The table below collects the static permittivity and maximum zone-centre phonon frequency without LO shift of 7 crystals of space group P-3m1, all of which were calculated with PBE in the unnamed code.

```
crystal     static relative permittivity  max. phonon at Γ, no LO shift (cm⁻¹)
Ba3Nb2ZnO9                          79.9                                 754.5
Ba3MgNb2O9                          54.0                                 754.4
YAl2N3                              38.9                                 699.3
MgZn2O3                             22.9                                 540.5
Mg2ZnO3                             16.3                                 595.8
K2PtF6                               8.5                                 557.1
Rb2PtF6                              7.5                                 550.4
```

There is a general tendency for the static permittivity to increase along with the maximum zone-centre phonon frequency without LO shift: a higher maximum zone-centre phonon frequency without LO shift usually goes together with a higher static permittivity. K2PtF6 runs against this tendency: its maximum zone-centre phonon frequency without LO shift of 557.1 cm⁻¹ is higher than that of MgZn2O3 (540.5 cm⁻¹), yet its static permittivity, 8.5, is lower than the 22.9 found for MgZn2O3. The highest static permittivity in the table is found for Ba3Nb2ZnO9, namely 79.9, and the lowest for Rb2PtF6, namely 7.5.